Each row of the table belongs to one of 14 crystals that contain lanthanum and gives mean nearest-neighbour distance, formation energy, degree of spin polarisation near the Fermi level and density, calculated with PBEsol in VASP 6.6.1.

| crystal | structure | mean nearest-neighbour distance (Å) | formation energy (eV/atom) | degree of spin polarisation (%) | density (g/cm³) |
|---|---|---|---|---|---|
| LaFe2PbO6 | R32 | 2.04 | -1.899 | 52.2 | 8.24 |
| LaZn2Fe | P4/mmm | 2.68 | 0.047 | 49.5 | 7.65 |
| LaEuMn2O6 | P4/mmm | 2.06 | -2.622 | 81.1 | 7.42 |
| LaInNi2O6 | R3 | 1.99 | -1.707 | 14.6 | 7.25 |
| LaFeRu2O6 | R3 | 2.03 | -1.604 | 68.6 | 7.24 |
| LaFeO3 | Imma | 2.03 | -2.512 | 64.4 | 7.21 |
| La2VCuO6 | P4/mmm | 2.04 | -2.647 | 53.2 | 7.03 |
| La2TiFeO6 | P4/mmm | 2.06 | -2.951 | 59.5 | 6.93 |
| LaYFe2O6 | I-42m | 2.02 | -2.470 | 66.3 | 6.71 |
| La2ScVO6 | P4/mmm | 2.11 | -3.214 | 81.0 | 6.34 |
| La2YTiO6 | P3m1 | 2.23 | -3.257 | 98.6 | 6.17 |
| LaCeH6 | R-3m | 2.32 | -0.578 | 98.3 | 5.92 |
| La2VCoS6 | P4/mmm | 2.41 | -1.268 | 78.2 | 5.23 |
| LaSc2TiO6 | P-3m1 | 2.08 | -3.234 | 90.4 | 4.71 |

La2YTiO6 shows the highest degree of spin polarisation near the Fermi level here (98.6 %), LaInNi2O6 the lowest (14.6 %). A tendency is clear: where the density is higher, the degree of spin polarisation near the Fermi level is mostly lower. Against the trend, the degree of spin polarisation near the Fermi level of LaEuMn2O6 (81.1 %) is higher than that of La2TiFeO6 (59.5 %), even though the density of LaEuMn2O6 is higher, 7.42 g/cm³ against 6.93 g/cm³. The density hardly separates LaInNi2O6 (7.25 g/cm³) from LaFeO3 (7.21 g/cm³). Their degree of spin polarisation near the Fermi level, however, does: 14.6 % for LaInNi2O6 and 64.4 % for LaFeO3.